This table collects calculated minimum direct gap and effective electron mass for 10 crystals that contain strontium, obtained with PBEsol as implemented in GPAW 26.7.0. The column of mean atomic mass derives from the chemical formula rather than from the calculations.

| crystal | structure | minimum direct gap (eV) | mean atomic mass (u) | electron mass (mₑ) |
|---|---|---|---|---|
| NaSrSb | P-62m | 0.96 | 77.5 | 0.16 |
| Sr2MgB2Se6 | C2/m | 1.12 | 63.2 | 0.58 |
| Sr3SeO2 | P-3m1 | 1.84 | 62.3 | 0.45 |
| Sr2Ca2SiGe | Pmn2_1 | 0.39 | 59.4 | 0.20 |
| Sr2CdWO6 | Fm-3m | 3.02 | 56.7 | 2.15 |
| BaSr2Sn3O9 | P-3m1 | 1.41 | 54.2 | 0.19 |
| Sr2MgWO6 | I4/m | 3.02 | 47.9 | 1.14 |
| SrAs2O6 | P-31m | 3.78 | 37.1 | 0.45 |
| NaSr2ClO6 | Fm-3m | 1.20 | 33.0 | 0.55 |
| SrReH9 | P6_3/mmc | 3.43 | 25.7 | 1.46 |

On the whole, the mean atomic mass runs against the minimum direct gap, with a larger minimum direct gap usually accompanied by a lower mean atomic mass. Compared with NaSr2ClO6, Sr2CdWO6 has the larger minimum direct gap (3.02 eV against 1.20 eV), but its mean atomic mass, 56.7 u, is higher than the 33.0 u of NaSr2ClO6.

Sr2MgB2Se6 and Sr2Ca2SiGe also depart from the tendency. The minimum direct gap of Sr2MgB2Se6 is larger (1.12 eV versus 0.39 eV), but its mean atomic mass of 63.2 u is higher than the 59.4 u of Sr2Ca2SiGe. For minimum direct gap, the extremes are SrAs2O6 with 3.78 eV and Sr2Ca2SiGe with 0.39 eV.